The table below lists the bulk modulus, Debye temperature and Young's modulus of 10 crystals of four elements, as I calculated them with MACE-MPA-0 in MACE 0.3.16. The mean atomic mass in the table is not a calculated result. It follows from the formula.

| crystal | structure | mean atomic mass (u) | bulk modulus (GPa) | elastic Debye temperature (K) | Young's modulus (GPa) |
|---|---|---|---|---|---|
| ZrTiMoN3 | Pm | 46.18 | 247 | 570.1 | 268 |
| ZrNbCo4Si4 | C2/m | 53.22 | 213 | 583.3 | 296 |
| ZrHfNi4Si4 | Cmmm | 61.68 | 160 | 452.3 | 204 |
| LiAgSb2O6 | R32 | 45.43 | 145 | 381.3 | 117 |
| Na3LiNb4N8 | R-3m | 34.97 | 131 | 565.8 | 187 |
| K2TaBiO6 | Fm-3m | 56.41 | 121 | 491.9 | 209 |
| TiSiN2O | Cm | 23.99 | 97 | 605.5 | 142 |
| ScAlAsN | P3m1 | 40.22 | 84 | 282.0 | 50 |
| K4Zn3CdO6 | P1 | 40.07 | 58 | 321.4 | 64 |
| BaSrMg4Bi4 | P-3m1 | 115.81 | 34 | 193.1 | 51 |

- Of the crystals listed, ZrTiMoN3 has the highest bulk modulus (247 GPa) and BaSrMg4Bi4 the lowest bulk modulus (34 GPa).
- I find that a higher bulk modulus usually goes with a higher Young's modulus here.
- The tendency does not hold for LiAgSb2O6 and K2TaBiO6. The bulk modulus of LiAgSb2O6 is higher (145 GPa against 121 GPa), but its Young's modulus (117 GPa) is lower than that of K2TaBiO6 (209 GPa).